Volume per atom and density in a set of crystals of space group P6/mmm

The table lists 12 crystals of space group P6/mmm with their volume per atom and density, calculated with PBEsol in VASP 6.6.1. The formula alone fixes the mean atomic mass, so this column is not a calculated result.

```
crystal	mean atomic mass (u)	volume per atom (Å³)	density (g/cm³)
ScBe5	15	10.245	2.432
CuC6	19	8.688	3.703
LiCu2	45	12.223	6.070
HfBe5	37	9.992	6.192
ZrNi6Si6	47	12.027	6.499
AlFe2	46	11.792	6.509
TbYZn4	85	19.317	7.298
CeGa2	93	21.182	7.305
CaAg5	97	20.093	7.981
ErGa2	102	19.435	8.735
Mo	96	15.654	10.178
KYAu10	175	20.154	14.403
```

Among these crystals, CuC6 has the smallest volume per atom, 8.688 Å³, while that of CeGa2 is largest, 21.182 Å³. Comparing any two crystals, the one with the larger volume per atom usually has the higher mean atomic mass too. CeGa2 and ErGa2 go against this tendency: CeGa2 has the larger volume per atom (21.182 Å³ against 19.435 Å³), yet its mean atomic mass, 93 u, is lower than that of ErGa2, 102 u. CaAg5 and KYAu10 have nearly the same volume per atom, 20.093 Å³ and 20.154 Å³, but clearly different mean atomic masses, 97 u and 175 u.